For 12 crystals of space group R3, the band gap, lattice parameter c and maximum atomic spin moment were computed at the rev-vdW-DF2 level with VASP. The results are collected in the table.

| crystal | band gap (eV) | c (Å) | max. spin moment of an atom (μB) |
|---|---|---|---|
| MoSiSnO6 | 0.00 | 13.853 | 1.632 |
| MnPbCl6 | 1.18 | 15.956 | 2.800 |
| CrNiCl6 | 0.00 | 16.886 | 2.698 |
| MnSiCl6 | 1.60 | 16.976 | 4.384 |
| MnCrCl6 | 0.00 | 17.143 | 3.591 |
| MnGeCl6 | 0.75 | 17.188 | 4.369 |
| LiAuMoCl6 | 0.00 | 17.260 | 1.655 |
| MnSnCl6 | 1.10 | 17.512 | 4.395 |
| TiPtMoSe6 | 0.00 | 17.959 | 1.369 |
| MnFeBr6 | 0.00 | 17.966 | 3.580 |
| ZrPtMoSe6 | 0.00 | 18.219 | 1.445 |
| TiMnI6 | 0.26 | 19.673 | 4.193 |

The band gap is mostly larger where the maximum atomic spin moment is larger. An exception is formed by TiMnI6 and MnPbCl6: the maximum atomic spin moment of TiMnI6 (4.193 μB) is larger than that of MnPbCl6 (2.800 μB), yet its band gap (0.26 eV) is smaller than that of MnPbCl6 (1.18 eV). The band gap is 1.60 eV for MnSiCl6 and 0.75 eV for MnGeCl6, a clear difference, even though the maximum atomic spin moment is almost the same (4.384 μB and 4.369 μB).